## Crystals that contain oxygen compared by formation energy and transverse speed of sound

For 14 crystals that contain oxygen we computed the formation energy and transverse speed of sound at the MACE-MPA-0 level in MACE 0.3.16. The results are given in the following table.

```
crystal               formation energy (eV/atom)  transverse speed of sound (km/s)
SrCdO2 (P4/mmm)                            −1.98                               3.0
AlPO4 (C222_1)                             −2.84                               3.8
La2TiCuO6 (Fm-3m)                          −2.82                               2.8
HfSiGe2Sn4O16 (Fmmm)                       −2.08                               3.8
ZnCdSn2O6 (Cm)                             −1.60                               2.9
Lu2ScAlO6 (C2/m)                           −3.55                               2.2
Zr3Hf4TiO4 (Cm)                            −1.79                               2.6
ZnGa4CdO8 (F-43m)                          −1.85                               3.1
CaTiSO2 (P4/mmm)                           −2.55                               4.6
Si2GeSnO8 (Immm)                           −2.20                               5.0
Li2NbAsO6 (R3)                             −2.12                               2.7
La5ScO9 (R3)                               −3.58                               2.2
LiHgO (P4/mmm)                             −0.92                               1.8
BaYAu2O5 (P4/mmm)                          −1.61                               1.8
```

If we take only the 3 crystals that contain tin, the mean transverse speed of sound is 3.9 km/s. For the rest it is 2.8 km/s. We see no clear link between the formation energy and the transverse speed of sound for these crystals.